For this comparison I took 16 crystals of space group C2/m and calculated their net spin moment per atom and band gap on the k-point mesh with r2SCAN, using VASP 6.6.1. The structures themselves come from an earlier relaxation with PBE+U. A gap below 0.1 eV counts as zero. The mean atomic mass in the table follows from the formula alone, not from any calculation.

| crystal | mean atomic mass (u) | net moment per atom (μB) | gap on the k-point mesh (eV) |
|---|---|---|---|
| Li2CoOF3 | 20.83 | 0.0 | 0.9 |
| Ni2N2O7 | 23.40 | 0.0 | 0.4 |
| Na2ScCoF7 | 25.71 | 0.0 | 1.8 |
| Na2Cr2O3F2 | 26.22 | 0.7 | 0.3 |
| MnFe2F9 | 28.13 | 1.2 | 0.4 |
| Li3Mn2InO6 | 28.46 | 0.0 | 1.3 |
| CsNa7Ni2O6 | 31.70 | 0.0 | 1.0 |
| VMn3Ga2O8 | 34.51 | 0.3 | 0.0 |
| Sr4TiV3O12 | 37.16 | 0.1 | 0.0 |
| V3Cd2O8 | 38.90 | 0.2 | 0.5 |
| BaYMn2O6 | 43.21 | 0.7 | 0.0 |
| Ba2FeAs2O8 | 46.80 | 0.0 | 1.8 |
| Rb2TaVO6 | 49.88 | 0.0 | 2.0 |
| MnSnPbO5 | 57.61 | 0.4 | 0.8 |
| Cs4K2Mn2O5 | 61.52 | 0.0 | 0.7 |
| CsMnTlO2 | 84.85 | 0.0 | 1.5 |

Crystals with a larger net spin moment per atom mostly turn out to have a smaller band gap on the k-point mesh. The tendency does not hold for MnFe2F9 compared with VMn3Ga2O8. Although the net spin moment per atom of MnFe2F9 is larger (1.2 μB against 0.3 μB), its band gap on the k-point mesh, 0.4 eV, is larger than the 0.0 eV of VMn3Ga2O8. A further case is MnSnPbO5 compared with Ni2N2O7. Here MnSnPbO5 has the larger net spin moment per atom (0.4 μB, against 0.0 μB for Ni2N2O7), and still its band gap on the k-point mesh of 0.8 eV is larger than the 0.4 eV I obtained for Ni2N2O7.